With r2SCAN in VASP, the effective electron mass, volume per atom and formation energy were calculated for 8 crystals of two elements. The results are listed in the table.

| crystal | structure | electron mass (mₑ) | volume per atom (Å³) | formation energy (eV/atom) |
|---|---|---|---|---|
| HgP4 | P4_12_12 | 0.25 | 21.0 | 0.055 |
| Si9Ge | R3m | 0.26 | 20.3 | 0.005 |
| MgS | wurtzite | 0.28 | 22.6 | −1.663 |
| AgCl | rock salt | 0.29 | 21.3 | −0.621 |
| Li2O | antifluorite | 0.51 | 7.9 | −2.044 |
| BaO2 | I4/mmm | 0.57 | 16.6 | −2.141 |
| SrO2 | I4/mmm | 0.60 | 14.0 | −2.132 |
| RuP2 | Pnnm | 0.69 | 14.6 | −0.689 |

A tendency is seen between effective electron mass and formation energy. Where the effective electron mass is larger, the formation energy is mostly lower. One exception is RuP2 compared with Li2O: RuP2 has the larger effective electron mass of the two (0.69 mₑ against 0.51 mₑ), yet its formation energy is higher (−0.689 eV/atom against −2.044 eV/atom). Of all entries, the effective electron mass of RuP2 is largest (0.69 mₑ). That of HgP4 is smallest (0.25 mₑ).